Calculated values only: minimum direct gaps of 14 crystals that contain silicon, obtained with VASP 6.6.1 at the PBE+D3 level. Before these calculations, all structures had been relaxed using PBE. The column for mean atomic mass is taken from the formula of each crystal.

| crystal | structure | minimum direct gap (eV) | mean atomic mass (u) |
|---|---|---|---|
| Si2PbC3 | Imm2 | 0.80 | 49.90 |
| Si3SnC4 | P3m1 | 2.56 | 31.38 |
| Si3Ge3N8 | Pm | 3.01 | 29.59 |
| SiGeN2O | Cm | 3.72 | 28.95 |
| SiGeO4 | Fmmm | 3.55 | 27.45 |
| SiGeO4 | P2_1/c | 2.67 | 27.45 |
| Si2GeN4 | P2_1/m | 3.49 | 26.40 |
| MgSiO3 | R-3 | 5.91 | 20.08 |
| SiC | zinc blende | 4.52 | 20.05 |
| Si3N4 | P6_3/m | 4.44 | 20.04 |
| SiO2 | C2 | 5.64 | 20.03 |
| SiO2 | C222_1 | 5.54 | 20.03 |
| SiO2 | P6_322 | 5.49 | 20.03 |
| SiCO4 | C222_1 | 6.37 | 17.35 |

The minimum direct gap ranges from 0.80 eV for Si2PbC3 to 6.37 eV for SiCO4. The mean atomic mass mostly runs against the minimum direct gap here, with some exceptions.

MgSiO3 and SiO2 (P6_322) go against this: MgSiO3 has the larger minimum direct gap (5.91 eV against 5.49 eV), yet its mean atomic mass is higher, 20.08 u against 20.03 u. Likewise for SiGeN2O against Si2GeN4: the minimum direct gap of SiGeN2O is larger, 3.72 eV against 3.49 eV, yet its mean atomic mass is higher, 28.95 u against 26.40 u.